Calculated band gap and effective electron mass for single layers

The table lists band gap and effective electron mass for 7 single layers. All values were calculated with PBEsol in GPAW with local orbitals.

| crystal | band gap (eV) | electron mass (mₑ) |
|---|---|---|
| Bi5SbSe9 | 0.7 | 0.110 |
| W2MoS6 | 1.9 | 0.401 |
| W2MoTe6 | 1.1 | 0.437 |
| MgSn3O4 | 2.6 | 0.472 |
| MgZnSn6O8 | 2.6 | 0.472 |
| Sc5SbSe9 | 1.2 | 0.617 |
| ZnSiCl6 | 3.8 | 2.668 |

The band gap of ZnSiCl6 is 3.8 eV, the largest here. The band gap of Bi5SbSe9 is 0.7 eV, the smallest here. There is a tendency here. Crystals with a larger band gap usually have a larger effective electron mass. An example that breaks the trend is MgSn3O4, whose band gap of 2.6 eV is larger than the 1.2 eV of Sc5SbSe9, but whose effective electron mass of 0.472 mₑ is smaller than the 0.617 mₑ of Sc5SbSe9.